The table gives density and lattice parameter a for 8 crystals of space group R3m that contain sulfur, calculated with vdW-DF-cx in VASP 6.6.1.

```json
[
  {"crystal": "WS2", "density (g/cm³)": 7.77, "a (Å)": 3.154},
  {"crystal": "MoTeS", "density (g/cm³)": 6.81, "a (Å)": 3.332},
  {"crystal": "Zn5TeS4", "density (g/cm³)": 4.59, "a (Å)": 3.906},
  {"crystal": "Zn2TeS", "density (g/cm³)": 5.07, "a (Å)": 4.063},
  {"crystal": "CdS", "density (g/cm³)": 4.78, "a (Å)": 4.142},
  {"crystal": "GeSb2Te3S", "density (g/cm³)": 6.17, "a (Å)": 4.163},
  {"crystal": "SnPbSeS", "density (g/cm³)": 6.92, "a (Å)": 4.200},
  {"crystal": "Cd5TeS4", "density (g/cm³)": 5.07, "a (Å)": 4.226}
]
```

The lattice parameter a and the density show no obvious connection here.